# Crystals of three elements, with calculated minimum direct gap, density and mean nearest-neighbour distance

Calculated data: minimum direct gap, density and mean nearest-neighbour distance of 14 crystals of three elements. Method: PBE+D3(BJ). Program: GPAW. The mean atomic mass is not a calculated result. It follows from the formula.

| crystal | minimum direct gap (eV) | density (g/cm³) | mean atomic mass (u) | mean nearest-neighbour distance (Å) |
|---|---|---|---|---|
| TiSn4S10 (C2/m) | 0.7 | 4.30 | 56.2 | 2.53 |
| Bi2Te2O (P4/nmm) | 0.8 | 8.27 | 137.8 | 2.72 |
| InSbSe3 (R3m) | 0.5 | 6.15 | 94.7 | 2.76 |
| Hf4Se7S (Cm) | 0.4 | 7.53 | 108.2 | 2.64 |
| W2Se3S (P2_1/m) | 1.1 | 9.15 | 106.1 | 2.47 |
| Bi2S2O (P4/nmm) | 0.8 | 7.67 | 99.6 | 2.51 |
| Sn3Se4S2 (P-3m1) | 0.9 | 5.56 | 81.8 | 2.67 |
| Ta3SeI7 (P6_3mc) | 0.6 | 7.57 | 137.3 | 2.74 |
| InCuCl4 (P2/m) | 0.5 | 3.90 | 53.4 | 2.53 |
| HfSn2S6 (P-3m1) | 1.6 | 5.06 | 67.6 | 2.57 |
| BPS4 (I222) | 2.0 | 2.22 | 28.3 | 1.96 |
| AlBiO3 (R3c) | 3.0 | 8.45 | 56.8 | 1.98 |
| AlB3As4 (Pmm2) | 0.6 | 3.88 | 44.9 | 2.01 |
| ZnWO4 (C2/c) | 3.6 | 6.99 | 52.2 | 1.85 |

A higher mean atomic mass mostly goes with a larger mean nearest-neighbour distance in this table. W2Se3S goes against this: its mean atomic mass is higher than that of HfSn2S6 (106.1 u against 67.6 u), yet its mean nearest-neighbour distance is smaller (2.47 Å against 2.57 Å). Hf4Se7S and InSbSe3 also break the trend. Hf4Se7S has the higher mean atomic mass (108.2 u against 94.7 u), but its mean nearest-neighbour distance of 2.64 Å is smaller than the 2.76 Å of InSbSe3. Compare TiSn4S10 with AlBiO3. Mean atomic mass: 56.2 u and 56.8 u, nearly the same. Mean nearest-neighbour distance: 2.53 Å and 1.98 Å, clearly different.